Crystals of space group P3m1 and their Debye temperature, c-axis lattice thermal conductivity at 300 K and formation energy

The Debye temperature, c-axis lattice thermal conductivity at 300 K and formation energy in this table came from PET-OMAD-S calculations run in UPET, one for each of the 7 crystals of space group P3m1.

```
crystal,elastic Debye temperature (K),c-axis lattice thermal conductivity at 300 K (W/(m K)),formation energy (eV/atom)
MgZnCdS3,277.5,6.3,-0.940
MgCd2S3,237.6,6.6,-0.894
Al6Sb2AsP3,359.5,10.6,-0.339
Ga6Sb2AsP3,307.6,9.2,-0.240
Cd2HgSe3,162.9,1.1,-0.441
Si7Ge5,423.4,26.5,0.014
In6Sb2AsP3,224.6,4.5,-0.118
```

As a tendency rather than a strict rule, the crystals with the higher Debye temperatures also had the higher c-axis lattice thermal conductivities at 300 K. An exception we marked was MgZnCdS3. Its Debye temperature of 277.5 K was higher than the 237.6 K of MgCd2S3, but its c-axis lattice thermal conductivity at 300 K of 6.3 W/(m K) came out lower than the 6.6 W/(m K) of MgCd2S3. Si7Ge5 stood out with the highest c-axis lattice thermal conductivity at 300 K of the set, 26.5 W/(m K), and Cd2HgSe3 with the lowest c-axis lattice thermal conductivity at 300 K, 1.1 W/(m K).